What follows is a table of 7 crystals that contain molybdenum together with their formation energy, density and mean nearest-neighbour distance. The values are not measured but calculated, using PBE as implemented in the unnamed plane-wave code.

| crystal | structure | formation energy (eV/atom) | density (g/cm³) | mean nearest-neighbour distance (Å) |
|---|---|---|---|---|
| WMo3O12 | Im-3m | −1.915 | 4.95 | 1.91 |
| TiCo2Mo2Si3 | Cmcm | −0.573 | 6.93 | 2.35 |
| MoSiAs | P4/nmm | −0.261 | 7.08 | 2.57 |
| Ta3MoO8 | Cm | −2.363 | 7.94 | 1.97 |
| ZrHfMoN3 | P3m1 | −1.157 | 9.83 | 2.20 |
| TaMo5N6 | Cm | −0.441 | 9.99 | 2.18 |
| WMo | R-3m | 0.390 | 14.16 | 2.72 |

Comparing the formation energy with the mean nearest-neighbour distance, one finds that the two mostly rise together, a higher formation energy going with a larger mean nearest-neighbour distance in most of the table. Compare WMo3O12 and Ta3MoO8. Although the formation energy of WMo3O12 is higher (−1.915 eV/atom against −2.363 eV/atom), its mean nearest-neighbour distance (1.91 Å) is smaller than the 1.97 Å of Ta3MoO8. Among these crystals the mean nearest-neighbour distance is largest for WMo, at 2.72 Å, and smallest for WMo3O12, at 1.91 Å.